We used SIESTA with optB88-vdW to calculate the formation energy, mean nearest-neighbour distance and density of states near the Fermi level of 15 crystals that contain vanadium. The table shows the values.

```
crystal	formation energy (eV/atom)	mean nearest-neighbour distance (Å)	DOS within 0.2 eV of the Fermi level (states/eV per atom)
ScTaV2Re2 (Imm2)	-0.3101	2.7106	0.5
ZrVTe2S2 (P-6m2)	-0.7954	2.7044	0.9
VW (CsCl type)	-0.0919	2.6712	0.8
ZrVSi2 (Pmmm)	-0.2767	2.6629	0.8
HfVSi2 (Pmmm)	-0.2422	2.6417	0.7
VRu3 (P6_3/mmc)	-0.1332	2.6384	1.4
VRe (CsCl type)	-0.3827	2.6333	0.5
VCoSi2 (Pmmm)	-0.2185	2.4908	0.9
V2Co (antifluorite)	0.2999	2.3988	1.7
V6NiCu (Pm-3)	-0.0622	2.3907	1.5
V6CoNi (Pm-3)	-0.1948	2.3892	1.1
V6FeNi (Pm-3)	-0.1874	2.3798	0.9
ScV2N2Cl (P-6m2)	-1.4981	2.0880	0.8
V2AgSbO6 (R3)	-1.9586	1.9619	0.6
VMoO5 (I4mm)	-2.2325	1.8173	0.3
```

The highest formation energy in the table is that of V2Co, 0.2999 eV/atom. The lowest is that of VMoO5, -2.2325 eV/atom. Crystals with a higher formation energy mostly have a higher density of states near the Fermi level as well. Compare HfVSi2 and ZrVTe2S2. The formation energy is -0.2422 eV/atom for HfVSi2 and -0.7954 eV/atom for ZrVTe2S2. The density of states near the Fermi level of HfVSi2, 0.7 states/eV per atom, is nevertheless lower than that of ZrVTe2S2, 0.9 states/eV per atom.